# Calculated change in volume per atom, substitution energy and distance to the site's neighbours of cobalt-doped crystals

For 11 cobalt-doped crystals, the change in volume per atom, substitution energy and distance to the site's neighbours were calculated with MACE-MPA-0 using MACE, and the results are collected below.

<table>
<tr><th>crystal</th><th>crystal structure</th><th>defect</th><th>change in volume (%)</th><th>substitution energy (eV)</th><th>mean distance to neighbours (Å)</th></tr>
<tr><td>TiCrN2</td><td>P4/mmm</td><td>Co-doped, cell of 32 atoms</td><td>0.5</td><td>1.34</td><td>2.141</td></tr>
<tr><td>Fe3Ni13</td><td>P-6m2</td><td>Co-doped, cell of 48 atoms</td><td>0.1</td><td>-0.03</td><td>2.498</td></tr>
<tr><td>NiB</td><td>Cmcm</td><td>Co-doped, cell of 24 atoms</td><td>-0.1</td><td>-0.20</td><td>2.120</td></tr>
<tr><td>Fe</td><td>bcc</td><td>Co-doped, cell of 32 atoms</td><td>-0.1</td><td>-0.14</td><td>2.489</td></tr>
<tr><td>Al4NiPt3</td><td>R3</td><td>Co-doped, cell of 32 atoms</td><td>-0.2</td><td>0.35</td><td>2.557</td></tr>
<tr><td>ThNi2B2C</td><td>I4/mmm</td><td>Co-doped, cell of 30 atoms</td><td>-0.3</td><td>-0.01</td><td>2.063</td></tr>
<tr><td>IrRu</td><td>R-3m</td><td>Co-doped, cell of 32 atoms</td><td>-0.6</td><td>0.34</td><td>2.690</td></tr>
<tr><td>MnPt8</td><td>I4/mmm</td><td>Co-doped, cell of 27 atoms</td><td>-0.8</td><td>0.09</td><td>2.764</td></tr>
<tr><td>NiTe2</td><td>Pa-3</td><td>Co-doped, cell of 24 atoms</td><td>-0.8</td><td>0.02</td><td>2.593</td></tr>
<tr><td>AuPt3</td><td>Cu3Au type</td><td>Co-doped, cell of 32 atoms</td><td>-1.1</td><td>-0.61</td><td>2.767</td></tr>
<tr><td>Ga2Pt</td><td>antifluorite</td><td>Co-doped, cell of 24 atoms</td><td>-1.9</td><td>1.39</td><td>2.457</td></tr>
</table>

The substitution energy is highest for Co-doped Ga2Pt, at 1.39 eV, and lowest for Co-doped AuPt3, at -0.61 eV. The table shows no clear relation between substitution energy and change in volume per atom.